Values of lattice parameter a, isotopically pure lattice thermal conductivity at 300 K and density were calculated for 9 crystals of space group I-42d using PET-MAD-S 1.6 in UPET and are tabulated here. Unlike the other columns, the mean atomic mass follows from the formula alone.

```
crystal	a (Å)	lattice thermal conductivity at 300 K, single isotopes (W/(m K))	mean atomic mass (u)	density (g/cm³)
GaAlAs2	5.68	38	61.64	4.5
LiBO2	4.18	33	12.44	2.9
GeO2	5.03	15	34.88	3.6
LiGaSe2	5.87	10	58.65	4.2
GeS2	5.66	8	45.58	3.1
SiSe2	5.83	7	62.01	3.9
GaCuSe2	5.62	6	72.80	5.5
InCuSe2	5.79	6	84.08	5.7
GeSe2	5.92	4	76.86	4.5
```

At 38 W/(m K), the isotopically pure lattice thermal conductivity at 300 K of GaAlAs2 is the highest in the set. The isotopically pure lattice thermal conductivity at 300 K of GeSe2, 4 W/(m K), is the lowest. Crystals with a higher isotopically pure lattice thermal conductivity at 300 K tend to have a lower mean atomic mass, though not without exception.

The tendency does not hold for GaAlAs2 and GeO2. Although GaAlAs2 has a higher isotopically pure lattice thermal conductivity at 300 K (38 W/(m K) against 15 W/(m K)), its mean atomic mass is higher (61.64 u against 34.88 u). The isotopically pure lattice thermal conductivity at 300 K decreases monotonically along the group series GeO2 15 W/(m K), GeS2 8 W/(m K), GeSe2 4 W/(m K). Crystals that contain selenium, 5 in total, average 7 W/(m K) in isotopically pure lattice thermal conductivity at 300 K, compared with 24 W/(m K) for the remaining ones.